Net spin moment per atom, lattice parameter a and shear modulus of crystals with the half-Heusler structure from calculation

Listed below are 8 crystals with the half-Heusler structure with their net spin moment per atom, lattice parameter a and shear modulus, all calculated with PBEsol in Quantum ESPRESSO 7.5.

```
crystal  net moment per atom (μB)   a (Å)  shear modulus (GPa)
CoNiSi                       0.47  5.2972                20.11
MnCoS                        1.33  5.3456                19.10
VNiSi                        0.29  5.4209                79.83
CoMoSi                       0.20  5.4872                90.64
VNiAs                        0.63  5.5458                41.58
HfCoSi                       0.27  5.7206                51.03
TiFeSb                       0.32  5.8729                50.11
MnPtAs                       1.33  5.9245                18.07
```

In general, a larger net spin moment per atom goes with a lower shear modulus in this table. For VNiSi (net spin moment per atom 0.29 μB, shear modulus 79.83 GPa) and HfCoSi (net spin moment per atom 0.27 μB, shear modulus 51.03 GPa), the tendency fails: the larger net spin moment per atom belongs to VNiSi, yet its shear modulus is higher. Mean net spin moment per atom: 0.31 μB for the 4 crystals that contain silicon, 0.90 μB for the others.